Calculations with PBE in the unnamed plane-wave code provide the density and volume per atom of 20 crystals of space group P6_3/mmc, which are set out in the table below. Unlike the other columns, the mean atomic mass is not calculated but simply follows from the formula of each crystal.

| crystal | density (g/cm³) | volume per atom (Å³) | mean atomic mass (u) |
|---|---|---|---|
| HfBO | 6.6 | 17.3 | 68 |
| AgAs | 6.3 | 24.0 | 91 |
| Os2O | 18.1 | 12.1 | 132 |
| Ca3B | 1.6 | 33.7 | 33 |
| Ti2H | 4.5 | 12.0 | 32 |
| BeSe2 | 4.8 | 19.3 | 56 |
| Cu | 8.8 | 12.0 | 64 |
| Sb | 7.4 | 27.4 | 122 |
| FePt4 | 18.4 | 15.1 | 167 |
| LiSnH3 | 4.3 | 10.0 | 26 |
| TiW2 | 13.8 | 16.6 | 139 |
| I | 5.3 | 40.1 | 127 |
| AuBiO3 | 10.2 | 14.8 | 91 |
| ZrV3 | 5.9 | 17.2 | 61 |
| CsH | 2.8 | 39.2 | 67 |
| InH | 5.9 | 16.4 | 58 |
| TlB | 8.8 | 20.2 | 108 |
| KAg3 | 5.3 | 28.5 | 91 |
| CaB3 | 2.7 | 11.3 | 18 |
| ScTi2O2 | 4.8 | 11.9 | 35 |

As a rough tendency, rather than a strict rule, the mean atomic mass is higher for those crystals whose density is higher. Cu runs against this tendency: its density of 8.8 g/cm³ is higher than that of I (5.3 g/cm³), yet its mean atomic mass, 64 u, is lower than the 127 u found for I. Although the atoms of I are heavier, it is the less dense of the two, because they take up more room, with a volume per atom of 40.1 Å³ against 12.0 Å³ for Cu. Within this set, FePt4 has the highest density, at 18.4 g/cm³, whereas Ca3B has the lowest density, at 1.6 g/cm³.